**Computed minimum optical phonon frequency and longitudinal speed of sound for a set of crystals of three elements**

The table below lists the minimum optical phonon frequency and longitudinal speed of sound of 13 crystals of three elements, as calculated with MACE-MPA-0 in MACE.

```
crystal          min. optical phonon at Γ (cm⁻¹)  longitudinal speed of sound (km/s)
MgZnO2 (P4/mmm)                              167                                7.44
Sc3AlO6 (R-3)                                152                                8.74
Nb3CN2 (P-6m2)                               123                                7.94
TaNbAs4 (Cm)                                 118                                5.34
LiGdAl3 (I4mm)                               111                                5.15
Ir4SiGe (R-3m)                                86                                4.69
HfWO4 (Pc)                                    84                                5.21
TiNbO4 (Pca2_1)                               73                                7.03
TaNb3N4 (P3m1)                                61                                5.78
Si10GePb (Cm)                                 54                                5.95
In3As2P (P3m1)                                41                                4.17
Ag5PdSn2 (Pmm2)                               39                                3.18
In3AuSn (Cm)                                  14                                2.37
```

The longitudinal speeds of sound range from 2.37 km/s for In3AuSn to 8.74 km/s for Sc3AlO6. A broad positive relation between longitudinal speed of sound and minimum optical phonon frequency is observed: a higher longitudinal speed of sound mostly goes with a higher minimum optical phonon frequency. This does not hold for Si10GePb compared with LiGdAl3. With a higher longitudinal speed of sound, 5.95 km/s versus 5.15 km/s, Si10GePb nonetheless has a lower minimum optical phonon frequency, 54 cm⁻¹ versus 111 cm⁻¹. A further exception is found for TiNbO4 and TaNbAs4: TiNbO4 has the higher longitudinal speed of sound (7.03 km/s against 5.34 km/s), yet its minimum optical phonon frequency is lower than that of TaNbAs4 (73 cm⁻¹ against 118 cm⁻¹). Separating the 4 crystals that contain oxygen from the others gives mean longitudinal speeds of sound of 7.11 km/s and 4.95 km/s, respectively.